Table of distance to the site's neighbours and change in volume per atom for molybdenum-doped crystals

Listed below are 10 molybdenum-doped crystals with their distance to the site's neighbours and change in volume per atom, calculated in the unnamed plane-wave code at the r2SCAN+rVV10 level.

```
crystal	crystal structure	defect	mean distance to neighbours (Å)	change in volume (%)
RuO2	P4_2/mnm	Mo-doped, cell of 24 atoms	1.9339	1.282
Rh3W	P6_3/mmc	Mo-doped, cell of 24 atoms	2.7009	-0.049
Rh	fcc	Mo-doped, cell of 27 atoms	2.6530	0.398
Cu2ZnSnS4	I-42m	Mo-doped, cell of 40 atoms	2.2989	1.013
PbSe	rock salt	Mo-doped, cell of 32 atoms	2.7217	-1.723
GaN	wurtzite	Mo-doped, cell of 36 atoms	2.0199	1.762
SrTiO3	cubic perovskite	Mo-doped, cell of 40 atoms	1.9576	0.743
TiSe2	CdI2 type	Mo-doped, cell of 27 atoms	2.5793	-0.256
MgTe	wurtzite	Mo-doped, cell of 48 atoms	2.7987	-0.085
NbCr2	cubic Laves	Mo-doped, cell of 24 atoms	2.5108	1.535
```

The change in volume per atom ranges from −1.723 % for Mo-doped PbSe to 1.762 % for Mo-doped GaN. Ordering the crystals by change in volume per atom shows that the distance to the site's neighbours is generally smaller where the change in volume per atom is larger. Compared with Mo-doped SrTiO3, Mo-doped NbCr2 has a larger change in volume per atom (1.535 % against 0.743 %) but a distance to the site's neighbours that is larger (2.5108 Å against 1.9576 Å). This pair runs against the tendency.